**A table of crystals that contain gallium and their elastic constant C33 and elastic constant C44**

We calculated the elastic constant C33 and elastic constant C44 for 6 crystals that contain gallium with RPBE in SIESTA, and the results are listed below. Keep in mind that calculations like these don't tell us whether all of these crystals can actually be made. Some of them exist only on paper.

```
crystal	C33 (GPa)	C44 (GPa)
GaN (wurtzite)	314.9	79.88
GaP (wurtzite)	159.7	39.06
AlGaInP3 (P3m1)	140.3	35.49
Li3GaIn (R3m)	79.0	21.42
ScGaCu2O4 (P-3m1)	357.8	20.64
GaInCu2O4 (P-3m1)	311.5	13.84
```

The elastic constant C33 runs from 79.0 GPa for Li3GaIn up to 357.8 GPa for ScGaCu2O4. For this set of crystals, there is no clear link between the elastic constant C44 and the elastic constant C33.